We consider here 10 crystals of space group C2/m, whose mean nearest-neighbour distance, formation energy and density were computed with r2SCAN in the unnamed plane-wave code and are listed in the table that follows. The mean atomic mass requires no calculation, being determined by the composition.

| crystal | mean atomic mass (u) | mean nearest-neighbour distance (Å) | formation energy (eV/atom) | density (g/cm³) |
|---|---|---|---|---|
| Sc3Ga4InO12 | 36 | 1.9686 | -2.7106 | 5.38 |
| Ti3Cr2N5 | 32 | 2.0760 | -1.4824 | 5.71 |
| NaLi2Rh3O6 | 37 | 2.0835 | -1.3862 | 6.17 |
| Cd2Ag3BiO6 | 71 | 2.1161 | -0.8067 | 7.52 |
| Co3Ni2Si10 | 38 | 2.2919 | -0.4318 | 5.05 |
| Si2Sn | 58 | 2.4291 | 0.1045 | 3.96 |
| Zn6Se5S | 68 | 2.5888 | -0.5492 | 6.17 |
| NiCuAg2Sn4 | 102 | 2.6264 | -0.0120 | 8.31 |
| In2NiPd | 99 | 2.6570 | -0.3706 | 8.75 |
| CsAg3S2 | 87 | 2.6858 | -0.5258 | 5.89 |

The density is highest for In2NiPd, with 8.75 g/cm³, and lowest for Si2Sn, with 3.96 g/cm³. In most cases, the crystal with the higher mean atomic mass of a given pair is also the one with the higher density.

Compare Si2Sn with Ti3Cr2N5: the mean atomic mass is higher for Si2Sn (58 u, against 32 u), whereas the density is lower (3.96 g/cm³, against 5.71 g/cm³). Why should Si2Sn be less dense than Ti3Cr2N5 when its atoms are heavier? The answer is the volume per atom, 24.5 Å³ for Si2Sn as against 9.2 Å³, which more than offsets the greater mass. Those crystals that contain nickel, 3 in number, average 7.37 g/cm³ in density, whereas the rest average 5.83 g/cm³.